In the following table, 7 elemental crystals are compared by their Fermi velocity and density of states near the Fermi level. These values come from calculations with PW91 in FLEUR MaX-R8.1. For the relaxation of the crystal structures, r2SCAN was used, a different method from the one behind these values.

| crystal | mean Fermi velocity (×10⁵ m/s) | DOS within 0.2 eV of the Fermi level (states/eV per atom) |
|---|---|---|
| Pb (hcp) | 10.086 | 0.57 |
| Sc (hcp) | 2.242 | 2.06 |
| Rh (fcc) | 6.077 | 1.32 |
| Pt (fcc) | 4.184 | 1.82 |
| Pd (fcc) | 2.837 | 2.18 |
| Tl (hcp) | 10.909 | 0.43 |
| Co (fcc) | 3.739 | 1.17 |

- The highest Fermi velocity is found for Tl and the lowest for Sc, with values of 10.909 ×10⁵ m/s and 2.242 ×10⁵ m/s.
- As a rough trend, the density of states near the Fermi level is lower for crystals whose Fermi velocity is higher.
- An exception is Rh: its Fermi velocity is higher than that of Co (6.077 ×10⁵ m/s against 3.739 ×10⁵ m/s), yet its density of states near the Fermi level is higher (1.32 states/eV per atom against 1.17 states/eV per atom).
- If the table is split, the 3 crystals that have the hcp structure give a mean Fermi velocity of 7.746 ×10⁵ m/s, and the remaining crystals give 4.209 ×10⁵ m/s.